## Results for crystals of space group I4/mcm, Poisson's ratio, basal-plane Drude plasma energy, basal-plane phonon-limited resistivity at 300 K and elastic constant C11

Below are 7 crystals of space group I4/mcm with their Poisson's ratio, basal-plane Drude plasma energy, basal-plane phonon-limited resistivity at 300 K and elastic constant C11. The values were calculated with PBEsol, using the unnamed code.

\begin{tabular}{lrrrr}
\hline
crystal & Poisson's ratio & basal-plane Drude plasma energy (eV) & basal-plane phonon-limited resistivity at 300 K (μΩ cm) & C11 (GPa) \\
\hline
In2Co & 0.1585 & 5.9 & 9.15 & 136 \\
In2Rh & 0.3039 & 7.3 & 10.81 & 138 \\
In2Ir & 0.3256 & 6.7 & 15.20 & 161 \\
Ta2Ni & 0.3284 & 3.7 & 52.69 & 350 \\
Ta2Co & 0.3421 & 3.8 & 39.51 & 370 \\
InAu2 & 0.3621 & 6.0 & 13.00 & 170 \\
CuIr2 & 0.4101 & 2.8 & 163.65 & 338 \\
\hline
\end{tabular}

- In most cases, the crystal with the higher Poisson's ratio also has the higher basal-plane phonon-limited resistivity at 300 K.
- An exception is InAu2: its Poisson's ratio is higher than that of Ta2Ni (0.3621 against 0.3284), yet its basal-plane phonon-limited resistivity at 300 K is lower (13.00 μΩ cm against 52.69 μΩ cm).
- Averaged over the 4 crystals that contain indium, the Poisson's ratio is 0.2875, against 0.3602 for the rest.